Band gap, effective electron mass and effective hole mass computed for a set of crystals that contain tellurium

The table lists the band gap, effective electron mass and effective hole mass of 18 crystals that contain tellurium, calculated with r2SCAN in the unnamed plane-wave code. Structural relaxation had been done earlier with PBEsol, and those structures were used as input.

| crystal | band gap (eV) | electron mass (mₑ) | hole mass (mₑ) |
|---|---|---|---|
| WTeO6 (R-3) | 2.299 | 0.602 | 4.492 |
| WTeO6 (R32) | 2.207 | 0.509 | 4.114 |
| TeO3 (R-3c) | 1.810 | 0.499 | 2.682 |
| Zn3TeO6 (R3) | 1.877 | 0.258 | 1.907 |
| GaTlTeSe (Amm2) | 0.712 | 0.515 | 0.487 |
| GaTlTeSe (Ama2) | 0.681 | 0.496 | 0.446 |
| Zn10TeSe3S6 (P1) | 2.277 | 0.167 | 0.390 |
| SrZnTeO (Cmcm) | 0.944 | 0.366 | 0.382 |
| Zn10Te3SeS6 (P1) | 2.143 | 0.163 | 0.379 |
| Zn5Te2S3 (C2) | 2.130 | 0.158 | 0.376 |
| ZnCdTe2 (P3m1) | 1.357 | 0.115 | 0.305 |
| Zn5Te3S2 (R3m) | 0.812 | 0.170 | 0.280 |
| ZnCd7Te8 (P3m1) | 1.347 | 0.101 | 0.256 |
| CdPb3Te4 (R-3m) | 0.495 | 0.140 | 0.221 |
| ZnCd3HgTe5 (Cm) | 0.939 | 0.077 | 0.177 |
| Zn2CdHgTe2Se2 (Pm) | 0.607 | 0.067 | 0.165 |
| ZnPb6Te7 (R-3m) | 0.355 | 0.141 | 0.135 |
| Ge2SnTe2Se (P1) | 0.397 | 0.211 | 0.067 |

Crystals with a larger effective electron mass mostly had a larger effective hole mass as well. Against this tendency, the effective hole mass of Ge2SnTe2Se (0.067 mₑ) was smaller than that of ZnCdTe2 (0.305 mₑ), even though its effective electron mass was larger (0.211 mₑ against 0.115 mₑ).